Below are the formation energy and mean nearest-neighbour distance of 10 crystals that contain aluminium. None of these values is measured: each was calculated with LDA, using SIESTA.

| crystal | formation energy (eV/atom) | mean nearest-neighbour distance (Å) |
|---|---|---|
| MgAl2O4 (R3m) | −3.375 | 1.855 |
| ScAl3O6 (R3) | −3.683 | 1.872 |
| Al2O3 (R3m) | −3.366 | 1.848 |
| TiTaAl5Co (P4/mmm) | −0.252 | 2.639 |
| Al4Ni2AgIr (P4/mmm) | −0.570 | 2.541 |
| TiAl (P-3m1) | −0.158 | 2.750 |
| Hf3Ti3Al2Ni (Amm2) | −0.302 | 2.628 |
| TaAlO4 (C2/m) | −3.353 | 1.852 |
| TiNbAl4 (Amm2) | −0.410 | 2.679 |
| Al3GaIn2As6 (Cm) | −0.360 | 2.468 |

If the crystals are compared in pairs, the one with the higher formation energy usually also has the larger mean nearest-neighbour distance. Compare Al2O3 with ScAl3O6: Al2O3 has the higher formation energy (−3.366 eV/atom against −3.683 eV/atom) but the smaller mean nearest-neighbour distance (1.848 Å against 1.872 Å).